## A table of maximum atomic spin moment and volume per atom for crystals of space group C2 that contain oxygen

Below you will find 11 crystals of space group C2 that contain oxygen. Their maximum atomic spin moment and volume per atom were calculated with PBE+U, and VASP 6.6.1 was the program used. Only the mean atomic mass is not calculated here. It is simply derived from the formula of each crystal.

```
crystal       max. spin moment of an atom (μB)  mean atomic mass (u)  volume per atom (Å³)
Sr6Gd2In4O15                               6.8                 57.02                 16.65
Mn3NiAs2O9                                 4.6                 34.49                 13.14
LaFe3B4O12                                 4.4                 27.08                 10.56
Cs2Fe4GeO9                                 4.2                 44.11                 20.99
Ca4Cr6ReO16                                3.6                 33.87                 16.19
VCr2GaO6                                   3.0                 32.07                 10.35
VCr2CoO6                                   2.9                 30.99                 10.38
Li5CrSi2O8                                 2.9                 16.93                 10.89
Ca2Co2CuO5                                 2.7                 34.16                 11.97
Sr4Ni9O17                                  2.0                 38.36                 12.73
V3Ni2SbO8                                  1.9                 37.14                 11.97
```

One trend stands out: when the volume per atom is larger, the mean atomic mass is in most cases higher too. Not every pair follows it. Compare Ca4Cr6ReO16 and V3Ni2SbO8: the volume per atom of Ca4Cr6ReO16 is 16.19 Å³, that of V3Ni2SbO8 is 11.97 Å³, but for the mean atomic mass we find 33.87 u for Ca4Cr6ReO16 and 37.14 u for V3Ni2SbO8, so the mean atomic mass of Ca4Cr6ReO16 is lower. Likewise, comparing Li5CrSi2O8 and VCr2GaO6 shows that the tendency does not always hold. The volume per atom is larger for Li5CrSi2O8 (10.89 Å³) than for VCr2GaO6 (10.35 Å³), but the mean atomic mass is lower for Li5CrSi2O8 (16.93 u) than for VCr2GaO6 (32.07 u). A quick scan shows that the volume per atom ranges from 10.35 Å³ for VCr2GaO6 up to 20.99 Å³ for Cs2Fe4GeO9. Splitting the table into two groups helps. Those that contain vanadium, 3 crystals in all, average 10.90 Å³ in volume per atom, compared with 14.14 Å³ for the rest.